Computed mean nearest-neighbour distance and elastic constant C11 for crystals of two elements

Using SIESTA 5.4.2 at the WC level, we obtained the mean nearest-neighbour distance and elastic constant C11 of 16 crystals of two elements, as listed below. From the formula alone, the mean atomic mass is fixed, so it is not a computed result.

```
crystal,structure,mean nearest-neighbour distance (Å),mean atomic mass (u),C11 (GPa)
ZnO,zinc blende,1.9729,41,171
ZrO2,P4_2/nmc,2.0855,41,392
InAs,zinc blende,2.6523,95,79
AlAs,zinc blende,2.4731,51,106
Li2Lu,cubic Laves,3.0042,63,49
HgSe,zinc blende,2.6860,140,62
Li3Sb,P6_3/mmc,2.7051,36,78
BeO,zinc blende,1.6512,13,381
InAu,NiAs type,2.8254,156,81
SrTe2,I4/mcm,3.0302,114,62
VMn,CsCl type,2.4640,53,541
Cu2Ru,antifluorite,2.4477,76,135
SrS2,I4/mcm,2.4503,51,88
GaAs,zinc blende,2.4706,72,107
GeSn,P3m1,2.6467,96,85
AgI,zinc blende,2.7942,117,40
```

The elastic constant C11 ranges from 40 GPa for AgI to 541 GPa for VMn. Crystals with a larger mean nearest-neighbour distance tend to have a lower elastic constant C11. For InAu and HgSe, the trend does not hold: the mean nearest-neighbour distance is 2.8254 Å for InAu and 2.6860 Å for HgSe, whereas the elastic constant C11 is 81 GPa and 62 GPa, respectively, so the elastic constant C11 of InAu is higher.